For 12 films that contain silver, the table reports the surface energy and work function, computed at the PBEsol level in the unnamed code.

| crystal | crystal structure | film | surface energy (J/m²) | work function (eV) |
|---|---|---|---|---|
| Ag8Au(100) | I4/mmm | 17.2 Å | 1.216 | 4.33 |
| AgAu2Pt3(100) | C2 | 4.6 Å | 1.340 | 5.49 |
| AgAu(101) | P4/mmm | 7.0 Å | 1.016 | 4.94 |
| AlAgO2(10-10) | R-3m | 5.0 Å | 1.649 | 5.00 |
| Ti3Ag(111) | Cu3Au type | 7.0 Å | 1.914 | 4.29 |
| NiCu2Ag(010) | P2_1/m | 7.9 Å | 1.581 | 4.46 |
| AgSi4(100) | Fmmm | 9.8 Å | 0.392 | 4.55 |
| ThAgPO(100) | P4/nmm | 9.9 Å | 1.556 | 3.39 |
| Ti4Al5Ag(110) | P4/mmm | 8.0 Å | 1.714 | 4.22 |
| AgAu3(100) | I4/mmm | 4.1 Å | 1.217 | 5.12 |
| LaAg2(110) | Imma | 10.0 Å | 1.102 | 3.35 |
| CrAg2O2(10-10) | P-3m1 | 7.6 Å | 1.169 | 4.49 |

No systematic connection between the work function and the surface energy is apparent in these data. Averaged over the 4 crystals that contain gold, the work function is 4.97 eV, while the remaining crystals average 4.22 eV. A similar work function does not imply a similar surface energy: AgAu(101) (4.94 eV, 1.016 J/m²) and AlAgO2(10-10) (5.00 eV, 1.649 J/m²) are an example.